This table contains calculated mean nearest-neighbour distance and work function for 10 films that contain copper. Method: PBE. Code: VASP.

| crystal | crystal structure | film | mean nearest-neighbour distance (Å) | work function (eV) |
|---|---|---|---|---|
| In2Cu(010) | C2/m | 7.1 Å | 2.61 | 4.10 |
| Al4CuPt(100) | I422 | 12.3 Å | 2.53 | 4.29 |
| Al3InCu2(110) | Fmm2 | 6.6 Å | 2.57 | 4.35 |
| CuAuSn2(010) | Imm2 | 16.0 Å | 2.68 | 4.43 |
| ZrCuSiAs(100) | P4/nmm | 7.3 Å | 2.51 | 4.52 |
| Al6Co2CuIr3(10-10) | P-3m1 | 10.9 Å | 2.49 | 4.54 |
| CoNiCu(110) | I4mm | 5.3 Å | 2.45 | 4.67 |
| NiCu2(010) | – | 7 Å, Cu at the surface | 2.49 | 4.69 |
| CuSi2P3(11-20) | P3m1 | 7.5 Å | 2.23 | 4.85 |
| CuRhO2(10-10) | R-3m | 4.5 Å | 1.86 | 5.57 |

No crystal in the table exceeds CuAuSn2(010) in mean nearest-neighbour distance (2.68 Å), and none falls below CuRhO2(10-10) (1.86 Å). Crystals with a larger work function tend to have a smaller mean nearest-neighbour distance. An exception is CuAuSn2(010): its work function is larger than that of Al4CuPt(100) (4.43 eV against 4.29 eV), yet its mean nearest-neighbour distance is larger (2.68 Å against 2.53 Å).